**Formation energy and maximum atomic spin moment for crystals of space group P4/mmm**

VASP calculations with PBEsol gave the formation energy and maximum atomic spin moment of the 12 crystals of space group P4/mmm tabulated below. Mean atomic mass is derived from composition and is not a calculated result.

```
crystal      mean atomic mass (u)  formation energy (eV/atom)  max. spin moment of an atom (μB)
SrFeCO2                        37                       −0.86                               2.0
MnAl4Ni3                       42                       −0.57                               2.0
Sr2MnSnO6                      44                       −2.30                               2.7
Sr2FeSnO6                      45                       −2.17                               2.8
Co5Si3Ge2                      52                       −0.37                               0.5
Fe5Co4Pd                       62                       −0.01                               2.8
MnCo2Ni2Ru5                    80                        0.27                               2.5
MnGe3TeSe3                     80                       −0.16                               4.3
Mn2AuSi                        84                       −0.14                               2.3
TiIn2                          93                       −0.08                               0.4
MnSn2                          97                        0.16                               2.9
MgMn3Cd2Te6                    98                       −0.16                               4.2
```

Where the mean atomic mass is higher, the formation energy is mostly higher as well. The tendency fails for MgMn3Cd2Te6 compared with MnCo2Ni2Ru5: mean atomic mass 98 u against 80 u, yet formation energy −0.16 eV/atom against 0.27 eV/atom, so its formation energy is lower despite its higher mean atomic mass. Mean formation energy: −1.78 eV/atom for the 3 crystals that contain strontium, −0.12 eV/atom for the rest. MnCo2Ni2Ru5 has the highest formation energy in the table (0.27 eV/atom), Sr2MnSnO6 the lowest formation energy (−2.30 eV/atom).